For 17 crystals of two elements, the Debye temperature, Young's modulus and elastic constant C12 were calculated with PBE using the unnamed code. The results are given in the table below.

| crystal | elastic Debye temperature (K) | Young's modulus (GPa) | C12 (GPa) |
|---|---|---|---|
| AlN (wurtzite) | 921 | 299.3 | 127.3 |
| GeO2 (rutile) | 704 | 306.9 | 140.6 |
| TaCo3 (Cu3Au type) | 488 | 355.7 | 180.8 |
| SiGe (zinc blende) | 450 | 134.0 | 45.6 |
| Lu2O3 (R-3) | 377 | 176.1 | 99.1 |
| Si3As4 (P-43m) | 359 | 94.4 | 38.4 |
| SrSi2 (P4_332) | 350 | 78.9 | 46.7 |
| CdO (rock salt) | 333 | 119.3 | 99.7 |
| GeSe (rock salt) | 327 | 105.2 | 7.5 |
| Ga2S3 (R-3c) | 320 | 72.9 | 76.2 |
| Ge7Sn (P-43m) | 307 | 93.6 | 35.3 |
| NaCl (rock salt) | 302 | 35.6 | 11.9 |
| YGa3 (Cu3Au type) | 299 | 94.7 | 42.0 |
| Ga6As (R-3m) | 269 | 66.7 | 27.1 |
| PbS (rock salt) | 224 | 76.3 | 16.9 |
| MoPb2 (P6_222) | 204 | 98.5 | 57.1 |
| Hf3Ru2 (P6_3/m) | 202 | 90.6 | 136.1 |

When the crystals were compared pairwise, the one with the higher Young's modulus usually also had the higher Debye temperature. For MoPb2 and Ga2S3, the relation was reversed: MoPb2 had the higher Young's modulus (98.5 GPa, compared with 72.9 GPa), yet its Debye temperature (204 K) was lower than that of Ga2S3 (320 K).